**Minimum optical phonon frequency, Young's modulus and maximum zone-centre phonon frequency without LO shift of crystals that contain lead**

This table gives calculated values of the minimum optical phonon frequency, Young's modulus and maximum zone-centre phonon frequency without LO shift for 10 crystals that contain lead. The calculations used MACE-MPA-0 as implemented in MACE 0.3.16.

<table>
<tr><th>crystal</th><th>min. optical phonon at Γ (cm⁻¹)</th><th>Young's modulus (GPa)</th><th>max. phonon at Γ, no LO shift (cm⁻¹)</th></tr>
<tr><td>Ti3Co3Si2Pb (P-62m)</td><td>89</td><td>119.6</td><td>398</td></tr>
<tr><td>CdSi2PbO7 (C2)</td><td>60</td><td>127.8</td><td>1038</td></tr>
<tr><td>CaCu2PbSe4 (I-4)</td><td>40</td><td>13.1</td><td>198</td></tr>
<tr><td>CaZr2Pb2 (P4/nmm)</td><td>30</td><td>46.0</td><td>144</td></tr>
<tr><td>Ta4SnPbC4 (P3m1)</td><td>25</td><td>64.9</td><td>563</td></tr>
<tr><td>ZrHfNbPb3O9 (P3m1)</td><td>19</td><td>97.0</td><td>681</td></tr>
<tr><td>HfSi3PbO9 (P-6c2)</td><td>12</td><td>124.4</td><td>1051</td></tr>
<tr><td>Pb2SeS (Pmmn)</td><td>-28</td><td>57.8</td><td>188</td></tr>
<tr><td>TaAlPb2O6 (P4/mmm)</td><td>-44</td><td>242.5</td><td>676</td></tr>
<tr><td>Li4MgPbO4 (C2/m)</td><td>-112</td><td>94.7</td><td>594</td></tr>
</table>

- The highest Young's modulus in the table belongs to TaAlPb2O6 (242.5 GPa), the lowest to CaCu2PbSe4 (13.1 GPa).
- The maximum zone-centre phonon frequency without LO shift generally follows the Young's modulus. A higher Young's modulus usually comes with a higher maximum zone-centre phonon frequency without LO shift, though not in every case.
- One counterexample is Ti3Co3Si2Pb, whose Young's modulus of 119.6 GPa is higher than that of Li4MgPbO4 (94.7 GPa), although its maximum zone-centre phonon frequency without LO shift, 398 cm⁻¹, is lower than the 594 cm⁻¹ of Li4MgPbO4.
- A mean Young's modulus of 137.3 GPa is found for the 5 crystals that contain oxygen, against 60.3 GPa for all other entries.

In the table of phonon frequencies, negative values stand for imaginary frequencies, which indicate that the structure is not stable in this form.